# Calculated lattice parameter a and density of crystals of space group Pm-3n that contain ruthenium

What follows is a table of lattice parameter a and density for 6 crystals of space group Pm-3n that contain ruthenium, computed with VASP 6.6.1 at the PBE level.

| crystal | a (Å) | density (g/cm³) |
|---|---|---|
| Ru3B | 4.64 | 10.44 |
| ScRu3 | 4.99 | 9.33 |
| Ru | 4.85 | 11.79 |
| RuB3 | 4.04 | 6.74 |
| Al3Ru | 4.91 | 5.11 |
| PtRu3 | 4.89 | 14.17 |

The lattice parameter a is largest for ScRu3, with 4.99 Å, and smallest for RuB3, with 4.04 Å. In this table, the lattice parameter a and the density show no clear relation to each other.